The degree of spin polarisation near the Fermi level, net spin moment per atom and density of states near the Fermi level of 9 crystals of three elements were calculated with WC, using Quantum ESPRESSO 7.5, and are given in the table. Geometries come from an earlier relaxation with PBE. The mean atomic mass column comes from the formula, not from the calculations.

```json
[
  {"crystal": "MnAl4Au", "structure": "I422", "degree of spin polarisation (%)": 9.03, "mean atomic mass (u)": 60, "net moment per atom (μB)": 0.373, "DOS within 0.2 eV of the Fermi level (states/eV per atom)": 0.394},
  {"crystal": "Ni2CuO3", "structure": "P-3m1", "degree of spin polarisation (%)": 57.73, "mean atomic mass (u)": 38, "net moment per atom (μB)": 0.485, "DOS within 0.2 eV of the Fermi level (states/eV per atom)": 0.492},
  {"crystal": "Fe2MoB4", "structure": "Immm", "degree of spin polarisation (%)": 64.45, "mean atomic mass (u)": 36, "net moment per atom (μB)": 0.206, "DOS within 0.2 eV of the Fermi level (states/eV per atom)": 0.549},
  {"crystal": "TiNbO4", "structure": "I-4m2", "degree of spin polarisation (%)": 67.57, "mean atomic mass (u)": 34, "net moment per atom (μB)": 0.105, "DOS within 0.2 eV of the Fermi level (states/eV per atom)": 0.596},
  {"crystal": "TiNbO4", "structure": "P-4m2", "degree of spin polarisation (%)": 85.76, "mean atomic mass (u)": 34, "net moment per atom (μB)": 0.150, "DOS within 0.2 eV of the Fermi level (states/eV per atom)": 0.670},
  {"crystal": "LaMn2Ge2", "structure": "I4/mmm", "degree of spin polarisation (%)": 34.22, "mean atomic mass (u)": 79, "net moment per atom (μB)": 0.826, "DOS within 0.2 eV of the Fermi level (states/eV per atom)": 0.683},
  {"crystal": "CoNiGe", "structure": "P3m1", "degree of spin polarisation (%)": 16.73, "mean atomic mass (u)": 63, "net moment per atom (μB)": 0.140, "DOS within 0.2 eV of the Fermi level (states/eV per atom)": 0.782},
  {"crystal": "ZnCo3N", "structure": "Pm-3m", "degree of spin polarisation (%)": 42.61, "mean atomic mass (u)": 51, "net moment per atom (μB)": 0.592, "DOS within 0.2 eV of the Fermi level (states/eV per atom)": 1.002},
  {"crystal": "Co2NiCu3", "structure": "P4/mmm", "degree of spin polarisation (%)": 61.19, "mean atomic mass (u)": 61, "net moment per atom (μB)": 0.625, "DOS within 0.2 eV of the Fermi level (states/eV per atom)": 1.099}
]
```

Degree of spin polarisation near the Fermi level is highest for TiNbO4 (P-4m2) (85.76 %) and lowest for MnAl4Au (9.03 %). Mean atomic mass tends to be lower where degree of spin polarisation near the Fermi level is higher. LaMn2Ge2 and MnAl4Au go against this: LaMn2Ge2 has the higher degree of spin polarisation near the Fermi level (34.22 % against 9.03 %) but the higher mean atomic mass (79 u against 60 u).